The table below lists the net spin moment per atom and mean nearest-neighbour distance of 9 crystals of three elements, all calculated with PBEsol in VASP 6.6.1.

| crystal | net moment per atom (μB) | mean nearest-neighbour distance (Å) |
|---|---|---|
| FeCuO2 (C2/m) | 0.0 | 1.857 |
| Sr3VO4 (Pm-3m) | 0.0 | 2.474 |
| ZnCo2Ge (Heusler) | 0.0 | 2.450 |
| HfV3O8 (C2/m) | 0.2 | 1.922 |
| KFe2As2 (I4/mmm) | 0.3 | 2.513 |
| In2CoAu (P3m1) | 0.3 | 2.680 |
| NdAuPb (P6_3/mmc) | 1.2 | 3.000 |
| GdYP2 (R-3m) | 1.7 | 2.812 |
| Mn2FePd (P4/mmm) | 2.0 | 2.493 |

Similar mean nearest-neighbour distances, 2.513 Å for KFe2As2 and 2.493 Å for Mn2FePd, go here with distinctly different net spin moments per atom, 0.3 μB and 2.0 μB. In general, a larger mean nearest-neighbour distance goes along with a larger net spin moment per atom in this set. The tendency does not hold for every pair. Sr3VO4 has the larger mean nearest-neighbour distance (2.474 Å against 1.922 Å for HfV3O8), yet its net spin moment per atom of 0.0 μB is smaller than that of HfV3O8, at 0.2 μB. Among the 3 crystals that contain oxygen, the net spin moment per atom averages 0.1 μB, whereas the others give a mean of 0.9 μB.